The table below lists the minimum direct gap and volume per atom of 8 crystals of space group P-3m1, calculated at the HSE06 level with VASP 6.6.1. The mean atomic mass is not a calculated result but follows directly from the chemical formula.

| crystal | minimum direct gap (eV) | mean atomic mass (u) | volume per atom (Å³) |
|---|---|---|---|
| SiSn | 0.898 | 73.40 | 26.984 |
| Sr2CaS3 | 4.065 | 51.92 | 26.034 |
| LaLuAl2O6 | 5.397 | 46.38 | 12.393 |
| Li2HfN2 | 3.917 | 44.08 | 9.762 |
| MgZn2O3 | 3.662 | 33.84 | 9.645 |
| Li2SnN2 | 3.585 | 32.12 | 9.882 |
| Li6NCl3 | 3.335 | 16.20 | 14.104 |
| MgBe2N2 | 6.637 | 14.07 | 7.516 |

The volume per atom is largest for SiSn (26.984 Å³) and smallest for MgBe2N2 (7.516 Å³). The mean atomic mass and the volume per atom tend to increase together, so that crystals whose mean atomic mass is higher mostly show a larger volume per atom.

For Li2HfN2 and Li6NCl3 the tendency does not hold. With 44.08 u, the mean atomic mass of Li2HfN2 is higher than the 16.20 u of Li6NCl3, yet its volume per atom, 9.762 Å³, is smaller than 14.104 Å³. A mean volume per atom of 10.316 Å³ is found for the 4 crystals that contain nitrogen, against 18.764 Å³ for the remaining crystals.